Crystals of space group I4mm that contain chlorine: band gap and volume per atom

Calculated values of band gap and volume per atom are given below for 10 crystals of space group I4mm that contain chlorine. All were obtained with PBEsol using VASP.

| crystal | band gap (eV) | volume per atom (Å³) |
|---|---|---|
| Sr4H4BrCl3 | 3.74 | 19.4 |
| Sr4H4Br3Cl | 3.55 | 20.4 |
| Cs2InAgClF5 | 1.82 | 20.3 |
| Cs2Tl2BrCl5 | 0.64 | 34.6 |
| Cs2SnI4BrCl | 0.23 | 40.2 |
| Rb2SnI4BrCl | 0.23 | 38.6 |
| BaPCl | 0.15 | 30.3 |
| Hf4Si4P2ICl | 0.00 | 17.6 |
| SrPCl | 0.00 | 28.4 |
| CaPCl | 0.00 | 27.6 |

The largest volume per atom in the table is found for Cs2SnI4BrCl (40.2 Å³), the smallest for Hf4Si4P2ICl (17.6 Å³). The band gap and the volume per atom do not appear to be related in any clear way here. In the series CaPCl 27.6 Å³, SrPCl 28.4 Å³, BaPCl 30.3 Å³, a single element is replaced by the next one down its group, and the volume per atom rises at each step.

It is usual for band gaps from PBEsol to fall below the measured ones. Some of these crystals exist only on paper, and calculations of this kind do not show whether all of them can be made.